For this report, the maximum shift of a host atom, outward shift of the neighbours and defect formation energy of 15 point defects in crystals that contain oxygen were calculated with MACE-MPA-0 using MACE 0.3.16, and the results are collected in the following table.

| crystal | crystal structure | defect | max. shift of a host atom (Å) | mean outward shift of neighbours (Å) | defect formation energy (eV) |
|---|---|---|---|---|---|
| Zr3SiO8 | P-43m | Zr vacancy, cell of 47 atoms | 0.27 | 0.0 | 15.38 |
| BaTi2PbO6 | Imm2 | Ti vacancy, cell of 29 atoms | 1.10 | 0.3 | 12.24 |
| AlGaO3 | R-3 | Al vacancy, cell of 39 atoms | 0.22 | 0.2 | 12.04 |
| MgZnAl4O8 | F-43m | Al vacancy, cell of 27 atoms | 0.25 | 0.2 | 11.95 |
| MgO | rock salt | Mg vacancy, cell of 31 atoms | 0.11 | 0.1 | 6.85 |
| Si3GeO8 | Pmmm | O vacancy (site 2 of 4), cell of 35 atoms | 0.20 | 0.1 | 6.69 |
| ZrHfO4 | Pc | O vacancy (site 2 of 4), cell of 23 atoms | 0.14 | 0.1 | 6.18 |
| ZrHf2TiO8 | P-42m | O vacancy (4-fold site), cell of 23 atoms | 0.12 | 0.0 | 5.26 |
| Mg2Zn5O7 | R3m | O vacancy (site 3 of 7), cell of 41 atoms | 0.34 | −0.2 | 4.27 |
| In2O3 | R-3c | O vacancy, cell of 39 atoms | 0.14 | 0.0 | 4.22 |
| Zn3CdO4 | Cm | O vacancy (site 5 of 8), cell of 31 atoms | 0.32 | −0.1 | 4.21 |
| Ba3HfSn2O9 | P4/mmm | O vacancy (site 4 of 4), cell of 29 atoms | 0.06 | 0.0 | 4.06 |
| AlInCdO4 | R3m | Cd vacancy, cell of 27 atoms | 0.09 | 0.1 | 3.95 |
| Mg5Zn2O7 | C2/m | Zn vacancy, cell of 27 atoms | 0.15 | 0.1 | 3.45 |
| Rb3AuO2 | R-3c | Rb vacancy, cell of 23 atoms | 0.72 | 0.2 | 0.87 |

There is no clear link between the maximum shift of a host atom and the defect formation energy in the data collected here.